**Computed net spin moment per atom, density of states near the Fermi level and degree of spin polarisation near the Fermi level for crystals that contain nickel**

The table lists the net spin moment per atom, density of states near the Fermi level and degree of spin polarisation near the Fermi level of 11 crystals that contain nickel, calculated with revPBE in FLEUR MaX-R8.1. The crystal structures had been relaxed beforehand with PBEsol.

```
crystal        structure  net moment per atom (μB)  DOS within 0.2 eV of the Fermi level (states/eV per atom)  degree of spin polarisation (%)
NiPd             WC type                      0.53                                                       1.93                             83.1
CoNiPtRu            Pmmm                      0.70                                                       1.53                              6.0
Co2Ni5Pt          P4/mmm                      0.91                                                       1.41                             75.9
VNiSi       half-Heusler                      0.29                                                       1.30                             80.9
MnNiPtRu            Pmmm                      0.70                                                       1.08                             33.2
Mn3NiN             Pm-3m                      1.48                                                       0.95                              3.2
CoNiCu              I4mm                      0.73                                                       0.85                             64.2
Co2NiCu2             R3m                      0.72                                                       0.74                             54.5
FeNi3         Cu3Au type                      1.19                                                       0.72                             57.6
MnFeNi3Pd3          Pmm2                      1.20                                                       0.69                             40.0
MnFeNi3Pt3          Pmm2                      1.21                                                       0.66                             25.1
```

Net spin moment per atom and density of states near the Fermi level broadly run against each other in this set, with a larger net spin moment per atom usually matched by a lower density of states near the Fermi level. Mn3NiN and FeNi3 run against this tendency. The net spin moment per atom of Mn3NiN is larger (1.48 μB against 1.19 μB), yet its density of states near the Fermi level is higher (0.95 states/eV per atom against 0.72 states/eV per atom).

For the 3 crystals that contain iron, the density of states near the Fermi level averages 0.69 states/eV per atom. The remaining crystals average 1.22 states/eV per atom. Of all entries, the density of states near the Fermi level is highest for NiPd, at 1.93 states/eV per atom, and lowest for MnFeNi3Pt3, at 0.66 states/eV per atom.